I calculated the net spin moment per atom, formation energy and degree of spin polarisation near the Fermi level of 6 crystals of space group R3m that contain platinum with PBEsol, using VASP, and collect the results in the table below.

```
crystal	net moment per atom (μB)	formation energy (eV/atom)	degree of spin polarisation (%)
Mn2Pt2SnSb	1.219	-0.30	22.54
CoCuPt2	0.551	0.01	50.15
CoCu2Pt2	0.386	-0.03	53.99
CoNiPt2	0.765	0.01	54.72
Co2Ni2Pt	0.969	0.05	72.43
Co3Ni3Pt	1.014	0.05	72.99
```

Crystals with a higher degree of spin polarisation near the Fermi level tend to have a higher formation energy as well, although the trend is not strict. An exception is CoCu2Pt2: its degree of spin polarisation near the Fermi level of 53.99 % is higher than that of CoCuPt2 (50.15 %), but its formation energy is lower, -0.03 eV/atom compared with 0.01 eV/atom. Splitting the table, the 3 crystals that contain nickel average 0.04 eV/atom in formation energy, while the others average -0.11 eV/atom.